For 11 crystals of space group Cm we calculated the Debye temperature and density with PET-OMat-S, using UPET 0.3.1, and the results are collected in the table below.

| crystal | elastic Debye temperature (K) | density (g/cm³) |
|---|---|---|
| Mg2ZnHg2Te5 | 161.8 | 5.6 |
| In3SbAsP | 230.1 | 5.1 |
| Al3Ga2InAs5P | 339.5 | 4.3 |
| Ni3PtW | 360.9 | 14.5 |
| Si8GeSn2C | 400.2 | 3.4 |
| YAlIn2N4 | 414.5 | 5.5 |
| Ta5WC2N4 | 516.5 | 13.9 |
| HfTi7Si8 | 569.5 | 5.0 |
| TiCrCN | 672.9 | 5.6 |
| InB4P5 | 688.8 | 3.7 |
| Ti3CrAlN5 | 834.5 | 5.3 |

Of all the crystals listed, Ni3PtW has the highest density (14.5 g/cm³) and Si8GeSn2C the lowest (3.4 g/cm³). Sorting the crystals by density gives no clear ordering of the Debye temperature. In3SbAsP and HfTi7Si8 differ little in density, at 5.1 g/cm³ and 5.0 g/cm³, but clearly in Debye temperature, at 230.1 K and 569.5 K.